**Crystals that contain titanium: calculated transverse speed of sound, effective electron mass and Poisson's ratio**

We calculate the transverse speed of sound, effective electron mass and Poisson's ratio of 11 crystals that contain titanium with PBE, using VASP, and collect the results in the table below.

```
crystal	structure	transverse speed of sound (km/s)	electron mass (mₑ)	Poisson's ratio
Ba3Zr2TiO9	P-3m1	4.0	0.664	0.24
Sr2TiSnO6	P4/mmm	4.2	0.396	0.24
BaSrTiSnO6	Pmmm	3.9	0.392	0.25
Ba2TiPbO6	Amm2	2.9	0.772	0.25
Sr2HfTiO6	Fm-3m	4.0	0.651	0.25
Sr2HfTiO6	P4mm	3.7	0.705	0.25
TiNiSi	half-Heusler	4.2	0.886	0.25
BaSrZrTiO6	F-43m	4.1	0.631	0.25
BaTiAl2O6	R-3	3.6	2.401	0.29
Ti4NiPt3Si4	P-43m	3.0	1.383	0.30
TiOsTe	half-Heusler	2.4	0.142	0.33
```

BaTiAl2O6 has the largest effective electron mass in the table, 2.401 mₑ, and TiOsTe has the smallest, 0.142 mₑ. In this table the effective electron mass does not follow the Poisson's ratio in any clear way.